# Table of mean nearest-neighbour distance and density for crystals that contain germanium

The mean nearest-neighbour distance and density listed here for 21 crystals that contain germanium are calculated values (CHGNet 0.3.0, the chgnet package). The mean atomic mass is not a calculated result but follows from the formula.

| crystal | structure | mean atomic mass (u) | mean nearest-neighbour distance (Å) | density (g/cm³) |
|---|---|---|---|---|
| MgGeO2 | P3m1 | 32.2 | 2.0282 | 3.59 |
| GeO2 | P3_221 | 34.9 | 1.7633 | 4.02 |
| GeO2 | Pbcn | 34.9 | 1.9015 | 6.08 |
| Ge3N4 | P31c | 39.1 | 1.8526 | 5.10 |
| MgGe2TeO6 | Fm-3m | 39.3 | 2.0870 | 5.46 |
| GePbB2O6 | R-3 | 39.7 | 1.5624 | 5.72 |
| HfSiGe2O8 | P3 | 40.0 | 1.7163 | 3.43 |
| TiSiGe | C2/m | 49.5 | 2.5309 | 5.41 |
| SiGe | R-3m | 50.4 | 2.4129 | 3.81 |
| SiGe | P2_1/m | 50.4 | 2.3976 | 3.79 |
| HfGeO4 | R-3m | 52.5 | 2.1316 | 8.55 |
| Al4Ni15Ge | P4/mmm | 53.0 | 2.5128 | 7.82 |
| GaNi6Ge | P4/mmm | 61.8 | 2.5117 | 9.03 |
| NiGe | Pnma | 65.7 | 2.3545 | 7.97 |
| MnGe2 | I4/mcm | 66.7 | 2.5360 | 7.64 |
| SrNi2Ge2 | I4/mmm | 70.1 | 2.5667 | 6.54 |
| Ca2Pd2Ge | Fdd2 | 73.1 | 2.7417 | 5.58 |
| LaCo2Ge2 | I4/mmm | 80.4 | 2.5328 | 7.78 |
| LaCrGe3 | P6_3/mmc | 81.8 | 2.6031 | 7.08 |
| GeSn2Te3 | P-3m1 | 115.5 | 3.1103 | 6.21 |
| PtIrSiGe | Pmn2_1 | 122.0 | 2.4497 | 12.90 |

The mean nearest-neighbour distance ranges from 1.5624 Å for GePbB2O6 to 3.1103 Å for GeSn2Te3. Sorting by mean atomic mass roughly sorts by mean nearest-neighbour distance as well, with larger mean nearest-neighbour distances mostly among crystals of higher mean atomic mass. Not every pair fits. Although the mean atomic mass of NiGe is higher than that of TiSiGe (65.7 u, 49.5 u), its mean nearest-neighbour distance, 2.3545 Å, is smaller than the 2.5309 Å of TiSiGe.